## Table of elastic constant C44 and density for crystals of space group P4/mmm

Below are the elastic constant C44 and density of 7 crystals of space group P4/mmm, all computed with PET-OMAD-S using UPET.

```
crystal,C44 (GPa),density (g/cm³)
Al2CuIr,110.9,9.8
TiAl6W,91.0,5.4
WMo3,86.7,12.7
SrHf2W2S6,43.5,7.9
LuYMg6,38.9,3.5
Al7Ga,33.8,3.3
Cs2GeSnCl6,7.7,3.6
```

- Where the elastic constant C44 is higher, the density is usually higher too.
- One exception is Al2CuIr compared with WMo3: a higher elastic constant C44 (110.9 GPa against 86.7 GPa), but a lower density (9.8 g/cm³ against 12.7 g/cm³).
- The elastic constant C44 averages 78.6 GPa among the 3 crystals that contain aluminium and 44.2 GPa among the rest.
- The elastic constant C44 ranges from 7.7 GPa for Cs2GeSnCl6 to 110.9 GPa for Al2CuIr.